# Calculated band gap, formation energy and effective electron mass of crystals of space group P4/nmm that contain oxygen

The calculations used PBE in VASP and cover 11 crystals of space group P4/nmm that contain oxygen. For each, the table gives the band gap, formation energy and effective electron mass.

```
crystal     band gap (eV)  formation energy (eV/atom)  electron mass (mₑ)
YClO                  5.1                       −3.10                 0.6
SrAgOF                0.4                       −1.98                 0.4
Mg3SiO5               3.8                       −2.76                 0.4
LiPd2AsO4             0.6                       −1.02                 0.6
NbAsO5                3.2                       −1.93                 0.5
TaAsO5                3.5                       −2.00                 0.5
NaLaSO                3.1                       −2.32                 0.4
LiPbOF                2.3                       −1.68                 0.9
TaPO5                 3.8                       −2.58                 1.5
BaCaLuAsO6            3.1                       −2.58                 0.4
MgZn2SiO5             1.9                       −2.11                 0.3
```

Crystals with a higher formation energy tend to have a smaller band gap. A departure from this pattern appears for NbAsO5 and MgZn2SiO5. The formation energy is higher for NbAsO5 (−1.93 eV/atom) than for MgZn2SiO5 (−2.11 eV/atom), yet the band gap is larger for NbAsO5 (3.2 eV) than for MgZn2SiO5 (1.9 eV). The same kind of deviation occurs for TaAsO5 and BaCaLuAsO6. TaAsO5 shows the higher formation energy of the two, −2.00 eV/atom compared with −2.58 eV/atom. Its band gap is still larger than that of BaCaLuAsO6, 3.5 eV compared with 3.1 eV. The formation energy is almost equal for SrAgOF (−1.98 eV/atom) and TaAsO5 (−2.00 eV/atom), whereas the band gap is 0.4 eV and 3.5 eV, respectively.

These calculations do not establish that every crystal considered here can be made. Some are known only on paper.